For 10 crystals of space group P-3m1, we collect here the elastic constant C44, bulk modulus and shear modulus as obtained from MEAM calculations carried out in LAMMPS. The column for mean atomic mass is derived from the chemical formula rather than from the calculations.

\begin{tabular}{lrrrr}
\hline
crystal & mean atomic mass (u) & C44 (GPa) & bulk modulus (GPa) & shear modulus (GPa) \\
\hline
LiMg2 & 18.52 & 6.8 & 27.34 & 10.8 \\
Fe3Co2Ni & 57.35 & 57.5 & 202.16 & 64.7 \\
MnFe2Ni9 & 57.91 & 73.5 & 181.51 & 82.4 \\
Co5Cu & 59.70 & 67.4 & 194.18 & 78.6 \\
Co2Cu & 60.47 & 58.9 & 193.22 & 70.2 \\
CoCu & 61.24 & 51.5 & 176.71 & 65.3 \\
CoCu2 & 62.01 & 45.9 & 173.88 & 59.1 \\
Co6Pd & 65.72 & 82.3 & 211.81 & 90.2 \\
Ni2Pd & 74.60 & 64.2 & 187.18 & 72.1 \\
NiPd5 & 98.47 & 45.9 & 193.01 & 53.9 \\
\hline
\end{tabular}

On the whole, the elastic constant C44 is higher where the shear modulus is higher, although the trend is not strict. Among the departures from this tendency is CoCu. Its shear modulus of 65.3 GPa exceeds the 64.7 GPa of Fe3Co2Ni, whereas its elastic constant C44 (51.5 GPa) is lower than the 57.5 GPa found for Fe3Co2Ni. At one end of the range stands Co6Pd, with an elastic constant C44 of 82.3 GPa, and at the other LiMg2, with 6.8 GPa.